In the following table I have gathered the maximum zone-centre phonon frequency without LO shift, minimum direct gap and minimum optical phonon frequency of 12 crystals that contain antimony, which were obtained from PBEsol calculations carried out in the unnamed code.

```
crystal             max. phonon at Γ, no LO shift (cm⁻¹)  minimum direct gap (eV)  min. optical phonon at Γ (cm⁻¹)
AlGa7Sb8 (P-4m2)                                     330                      0.1                             31.8
AlGa3Sb4 (Amm2)                                      320                      0.2                             40.9
K2SrCdSb2 (Pmc2_1)                                   152                      0.4                             48.0
Al2SbP (R3m)                                         413                      0.4                             70.2
NbSbO4 (Cmmm)                                        669                      0.5                           -218.0
Al2Ga4SbP5 (Pm)                                      443                      0.5                             48.8
Al4SbP3 (Cm)                                         432                      0.7                             64.5
Al5B2Sb2As5 (R3m)                                    597                      0.8                             37.1
Tl3SbSe3 (R3m)                                       196                      0.8                             27.6
Na3SbSe4 (I-43m)                                     246                      0.9                             60.5
PbSbS2Br (C2/m)                                      286                      1.3                             19.3
LiSbO3 (R-3)                                         630                      3.2                            137.9
```

The two ends of the range of maximum zone-centre phonon frequency without LO shift are NbSbO4, with the highest maximum zone-centre phonon frequency without LO shift of 669 cm⁻¹, and K2SrCdSb2, with the lowest maximum zone-centre phonon frequency without LO shift of 152 cm⁻¹. In this table, the maximum zone-centre phonon frequency without LO shift and the minimum optical phonon frequency do not seem to be related in any clear way.

One thing to keep in mind when reading the table is that negative frequencies are really imaginary ones, so a structure that has them is not stable as it stands. However, such calculations say nothing about whether all of these crystals can be made, and some exist only as theoretical structures.